For 16 crystals that contain scandium, PBE calculations in CP2K 2026.2 yield the density, band gap and mean nearest-neighbour distance shown in the table.

\begin{tabular}{lrrrr}
\hline
crystal & structure & density (g/cm³) & band gap (eV) & mean nearest-neighbour distance (Å) \\
\hline
Sc3Hf3FeTe2 & Amm2 & 8.4 & 0.000 & 2.7709 \\
ScGaBi2O6 & R3 & 7.8 & 2.917 & 2.0813 \\
ScFe2BiO6 & R3 & 6.4 & 1.156 & 2.0209 \\
ScCuTe2 & R-3m & 6.1 & 0.000 & 2.8961 \\
Sc2Ta2Al3GaSi4 & C2 & 6.0 & 0.000 & 2.6776 \\
ScInGeTe4 & Cccm & 5.7 & 0.000 & 2.9611 \\
YSc2InN4 & I4/mmm & 5.6 & 0.691 & 2.3301 \\
ScGaN2 & P4/mmm & 5.5 & 0.000 & 2.2070 \\
Sc3InN4 & P4/mmm & 5.3 & 0.352 & 2.2429 \\
Sc2GaInN4 & P-42m & 4.8 & 1.511 & 2.0607 \\
Sc2ZrAs2SeS & Pmm2 & 4.7 & 0.000 & 2.6491 \\
Sc2SbP & P4/mmm & 4.5 & 0.000 & 2.8155 \\
ScTaO4 & Pmn2\_1 & 4.1 & 4.082 & 1.9106 \\
NaLiSc2F8 & P2/m & 3.1 & 5.960 & 2.1244 \\
Sc2B2S5O & C2 & 2.7 & 1.122 & 1.8111 \\
Na3ScAs2 & Cmmm & 2.4 & 0.000 & 2.7987 \\
\hline
\end{tabular}

- ScInGeTe4 has the largest mean nearest-neighbour distance in the table, at 2.9611 Å, and Sc2B2S5O the smallest, at 1.8111 Å.
- In general, where the mean nearest-neighbour distance is larger, the band gap is smaller.
- NaLiSc2F8 and Sc2B2S5O go the other way. NaLiSc2F8 has the larger mean nearest-neighbour distance, 2.1244 Å against 1.8111 Å, and still its band gap is larger, 5.960 eV against 1.122 eV.